# Table of volume per atom, density, formation energy and lattice parameter c for crystals of space group P6_3/mcm that contain germanium

The volume per atom, density, formation energy and lattice parameter c shown for these 6 crystals of space group P6_3/mcm that contain germanium come from PBE calculations run in the unnamed code.

| crystal | volume per atom (Å³) | density (g/cm³) | formation energy (eV/atom) | c (Å) |
|---|---|---|---|---|
| Mo5Ge3 | 15.461 | 9.4 | -0.0117 | 5.148 |
| W5Ge3 | 15.576 | 15.2 | 0.3063 | 5.200 |
| Ti5Ge3 | 16.245 | 5.8 | -0.6993 | 5.221 |
| Ta5Ge3 | 16.901 | 13.8 | -0.2723 | 5.336 |
| Hf5Ge3 | 19.261 | 12.0 | -0.6687 | 5.565 |
| Y5Si3Ge | 23.429 | 4.7 | -0.6891 | 6.346 |

Crystals with a higher formation energy tend to have a higher density, though not in every case. Mo5Ge3 runs against this: its formation energy is higher than that of Ta5Ge3 (-0.0117 eV/atom against -0.2723 eV/atom), yet its density is lower (9.4 g/cm³ against 13.8 g/cm³). The formation energy ranges from -0.6993 eV/atom for Ti5Ge3 to 0.3063 eV/atom for W5Ge3.